**Band gaps of crystals of space group Pm that contain selenium**

VASP 6.6.1 was used with r2SCAN+rVV10 to calculate band gaps. The calculations cover 8 crystals of space group Pm that contain selenium. The table below gives the results. Structure relaxation was done in a separate step with rVV10. The mean atomic mass is fixed by the composition. The calculations play no part in it.

```
crystal      mean atomic mass (u)  band gap (eV)
Mo4Te5Se3                     105           0.00
Ge3SnSe3S                      76           1.06
Pb4TeSeSO                     135           1.15
Ge3SnTeSe3                     88           0.74
PtMo3Te4Se4                   109           0.00
WMo3Se12                       89           0.41
Ge4TeSe2S                      76           0.83
Ge4TeSeSO                      68           0.48
```

Averaged over the 3 crystals that contain molybdenum, the band gap is 0.14 eV. Averaged over the others, it is 0.85 eV. The band gap does not follow the mean atomic mass in any clear way here.